### The change in volume per atom and substitution energy of point defects in crystals that contain gallium from calculation

The table below gives the change in volume per atom and substitution energy for 13 point defects in crystals that contain gallium, all of them calculated with r2SCAN+rVV10 in the unnamed code.

| crystal | crystal structure | defect | change in volume (%) | substitution energy (eV) |
|---|---|---|---|---|
| AlGa5P3N3 | P3m1 | C-doped, cell of 48 atoms | -0.30 | 1.34 |
| GaCuSiO4 | Cc | Mn-doped, cell of 42 atoms | 1.08 | -1.72 |
| AlGa7Se5S3 | P3m1 | Ge-doped, cell of 48 atoms | 0.38 | 2.06 |
| GaP | wurtzite | Ti-doped, cell of 36 atoms | 0.81 | 0.49 |
| Ga2In2Se3S | P3m1 | Pb-doped, +1% biaxial strain in the (0001) plane, cell of 32 atoms | 0.86 | 1.46 |
| Al5GaAs3P3 | P3m1 | Zn-doped, cell of 48 atoms | -0.15 | 1.43 |
| Al4Ga2Sb5As | P3m1 | Mg-doped, cell of 48 atoms | 0.45 | 0.43 |
| GaAlAs2 | Cm | Zn-doped, cell of 36 atoms | -0.14 | 1.00 |
| GaN | wurtzite | Re-doped, cell of 36 atoms | 1.20 | 5.37 |
| GaS | P6_3/mmc | Al-doped, cell of 32 atoms | 0.11 | -0.55 |
| AlGa2In3N6 | Cm | Ge-doped, cell of 36 atoms | 0.43 | 1.50 |
| GaInO3 | P6_3/mmc | Ni-doped, cell of 40 atoms | -0.38 | 3.77 |
| YScGaN3 | P3m1 | Ca-doped, cell of 24 atoms | 2.26 | 3.50 |

The changes in volume per atom and substitution energies in the table do not vary together in any evident manner. Of the crystals in the table, 6 contain aluminium. Their change in volume per atom averages 0.11 %, against 0.85 % for all others. All defects are neutral, and their energies refer to atoms exchanged with the pure elements.